Elastic constant C13, minimum optical phonon frequency and elastic constant C33 of crystals of four elements

We list 19 crystals of four elements in the table below. Each row shows the elastic constant C13, minimum optical phonon frequency and elastic constant C33 of one crystal. These values were computed with LDA in the unnamed code.

```
crystal     structure  C13 (GPa)  min. optical phonon at Γ (cm⁻¹)  C33 (GPa)
Mn6NiIrN2      P4/mmm      162.4                              -93     674.72
LuAl2BiO6      P4/mmm      137.9                             -146     394.78
TiCoNiSi6        I4mm      134.6                              157     245.91
Mn6ZnGeC2      P4/mmm      117.1                              121     500.62
Y2ScGaN4         R-3m      107.8                               80     380.70
Ag2GePbO4       P-3m1      107.0                               21     321.42
Y2ScAlN4         R-3m      106.1                              107     416.28
Sr2TiNbO6      P4/mmm      103.4                              -94     398.86
CaCoNiSi2       I-4m2       99.8                              199     200.65
CaCoNiSn2       I-4m2       83.2                               56     135.55
ZrHfAs3Se        P4mm       72.8                               95     251.00
ScAlGa2S6          R3       64.4                               92     149.81
CaBiAsO6         P312       61.3                              100     120.27
CaHfNi2C2       P-4m2       60.5                              136     214.01
BaBiAsO6         P312       57.4                               96     114.71
LiBiSO         P4/nmm       48.7                               71      95.53
SrNbSbS6         P312       33.7                              -65      42.95
Mg8SiGe2Sn     I4/mmm       26.6                              102     109.25
Cs2RbTaS8       I-42m        9.8                               20      45.08
```

The elastic constant C13 does not follow the minimum optical phonon frequency in any clear way here. CaCoNiSi2 has the highest minimum optical phonon frequency in the table, at 199 cm⁻¹. LuAl2BiO6 has the lowest, at -146 cm⁻¹. The mean minimum optical phonon frequency is 153 cm⁻¹ for the 3 crystals that contain silicon. It is 37 cm⁻¹ for all other crystals. In the table, a negative phonon frequency stands for an imaginary frequency. An imaginary frequency means that the structure is not stable in this form.